Table of maximum gap near the Fermi level and distance to the site's neighbours for point defects in crystals that contain aluminium

For 13 point defects in crystals that contain aluminium, I calculated the maximum gap near the Fermi level and distance to the site's neighbours with PBE in VASP. The results are in the table below.

| crystal | crystal structure | defect | max. gap near the Fermi level (eV) | mean distance to neighbours (Å) |
|---|---|---|---|---|
| AlN | rock salt | 6.25% C | 4.0 | 2.04 |
| ScAl5N6 | R32 | 16.7% C | 2.3 | 2.09 |
| AlP | wurtzite | 5.56% S | 2.0 | 2.45 |
| AlAgS2 | I-42d | Ga-doped, cell of 32 atoms | 1.7 | 2.31 |
| Al2GaInN4 | I-4 | Ge-doped, cell of 32 atoms | 1.7 | 1.93 |
| Al3Ga3AsP5 | P1 | Be-doped, cell of 36 atoms | 1.5 | 2.22 |
| AlAs | zinc blende | 12.5% Zn | 1.4 | 2.47 |
| Al2AsP | P-4m2 | Ge-doped, cell of 32 atoms | 1.0 | 2.47 |
| AlCuTe2 | I-42d | Hg-doped, cell of 32 atoms | 0.9 | 2.83 |
| AlGa3As2P2 | Pm | 16.7% Si, +1.6% biaxial strain in the (001) plane | 0.8 | 2.35 |
| Sc3Al2N5 | R-3m | 25% Mg | 0.4 | 2.25 |
| GaAlSb2 | R3m | 14.3% Zn | 0.3 | 2.66 |
| Al2GaInSb4 | P-4m2 | Zn-doped, cell of 32 atoms | 0.2 | 2.66 |

- The largest distance to the site's neighbours belongs to Hg-doped AlCuTe2 (2.83 Å), and the smallest distance to the site's neighbours to Ge-doped Al2GaInN4 (1.93 Å).
- There is a general tendency for the distance to the site's neighbours to be smaller where the maximum gap near the Fermi level is larger.
- This does not hold for AlAs with 12.5% Zn and Sc3Al2N5 with 25% Mg. The maximum gap near the Fermi level of AlAs with 12.5% Zn is larger, at 1.4 eV against 0.4 eV, but its distance to the site's neighbours is larger, at 2.47 Å against 2.25 Å.
- The tendency does not hold for AlP with 5.56% S and Be-doped Al3Ga3AsP5 either. Of these two, AlP with 5.56% S has the larger maximum gap near the Fermi level (2.0 eV versus 1.5 eV), and yet its distance to the site's neighbours of 2.45 Å is larger than that of Be-doped Al3Ga3AsP5, which is 2.22 Å.
- Taking separately the 4 crystals that contain nitrogen, I find a mean distance to the site's neighbours of 2.08 Å, compared with 2.49 Å for the other crystals.